Results for films that contain copper: surface energy and work function

For 13 films that contain copper, the surface energy and work function were calculated in GPAW at the PBE level and are listed in the table.

\begin{tabular}{lrrrr}
\hline
crystal & crystal structure & film & surface energy (J/m²) & work function (eV) \\
\hline
InCu3O2(100) & P2 & 9.1 Å & 0.376 & 3.9 \\
NiCu6(001) & C2/m & 7.6 Å & 1.578 & 4.5 \\
Al3NiCu(11-20) & P3m1 & 4.1 Å & 1.364 & 4.6 \\
CuPt(11-20) & R-3m & 8.2 Å & 1.889 & 4.9 \\
NiCu3(110) & Pmmm & 4.1 Å & 1.453 & 4.9 \\
NiCu(110) & P4/mmm & 3.5 Å & 1.867 & 4.9 \\
NiCu2(111) & fluorite & 15.9 Å & 1.032 & 5.0 \\
TiCu2Mo(100) & Pmn2\_1 & 8.8 Å & 1.598 & 4.5 \\
TiAl2Cu(100) & Imm2 & 4.1 Å & 1.507 & 4.1 \\
ZnCu4(110) & I4/m & 4.1 Å & 1.561 & 4.2 \\
Al2Cu(001) & C2/m & 13.5 Å & 0.707 & 4.1 \\
CoCuAs4(110) & P-1 & 8.7 Å & 0.445 & 4.9 \\
AlCu5(100) & C2/m & 19.0 Å & 1.350 & 4.9 \\
\hline
\end{tabular}

In this set, the surface energy does not follow the work function in any clear way. CuPt(11-20) has the highest surface energy, at 1.889 J/m². InCu3O2(100) has the lowest, at 0.376 J/m².